Computed maximum gap near the Fermi level and maximum atomic spin moment, point defects in crystals that contain zirconium

The table below lists the maximum gap near the Fermi level and maximum atomic spin moment of 8 point defects in crystals that contain zirconium, which we calculate with PBEsol in SIESTA. We take the structures from an earlier relaxation with PBE.

```
crystal     crystal structure                                            defect  max. gap near the Fermi level (eV)  max. spin moment of an atom (μB)
Zr3GeO8                 I-42m                        Nb-doped, cell of 24 atoms                                 3.1                               0.7
ZrHfO4                  P-4m2                      Hf vacancy, cell of 23 atoms                                 3.0                               0.7
ZrTiO4                  I-4m2                        In-doped, cell of 30 atoms                                 2.7                               0.2
Zr2TiSiO8               I-4m2                        Bi-doped, cell of 48 atoms                                 2.6                               0.3
BaZrO3                   Cmmm  4.17% N, +0.8% biaxial strain in the (110) plane                                 2.0                               0.6
Zr3N2O3                Cmc2_1                                             25% C                                 1.7                               0.5
ZrHf2MoO8                Amm2         O vacancy (site 3 of 6), cell of 23 atoms                                 1.2                               1.7
ZrTi2Pb3O9               Cmm2                        Sb-doped, cell of 30 atoms                                 1.2                               0.3
```

The maximum gap near the Fermi level does not follow the maximum atomic spin moment in any clear way here.